## A table of elastic constant C12, minimum optical phonon frequency and elastic constant C11 for crystals that contain zinc

Below are 10 crystals that contain zinc. For each one the table gives the elastic constant C12, minimum optical phonon frequency and elastic constant C11, as calculated with MACE-MPA-0 in MACE.

\begin{tabular}{lrrrr}
\hline
crystal & structure & C12 (GPa) & min. optical phonon at Γ (cm⁻¹) & C11 (GPa) \\
\hline
ZnCdRh4O8 & F-43m & 142 & 118.45 & 203.2 \\
TiZn2Pt & Heusler & 136 & 93.46 & 149.0 \\
V3Zn8Pd & P4/mmm & 105 & 81.29 & 163.3 \\
EuZnCdP2 & P3m1 & 41 & 78.19 & 111.5 \\
ScZn3InO6 & R3m & 121 & 53.60 & 203.8 \\
ZnHgS2 & P3m1 & 44 & 46.24 & 81.9 \\
Zn2TeSe & R3m & 35 & 44.63 & 84.7 \\
Zn4CdTeS4 & R3m & 40 & 30.55 & 81.1 \\
Zn4AlGaO7 & P6\_3/mmc & 136 & 27.31 & 215.0 \\
Zn3GaAu3Sb & R3m & 103 & 12.53 & 62.6 \\
\hline
\end{tabular}

On the whole, elastic constant C11 and elastic constant C12 go together here: where the elastic constant C11 is higher, the elastic constant C12 is usually higher too. Counterexample: Zn2TeSe, elastic constant C11 84.7 GPa, elastic constant C12 35 GPa, against Zn3GaAu3Sb, elastic constant C11 62.6 GPa, elastic constant C12 103 GPa. The elastic constant C11 is higher for Zn2TeSe, the elastic constant C12 lower. Of the crystals listed, 3 contain oxygen. Their mean elastic constant C11 is 207.3 GPa, while the others have a mean of 104.9 GPa.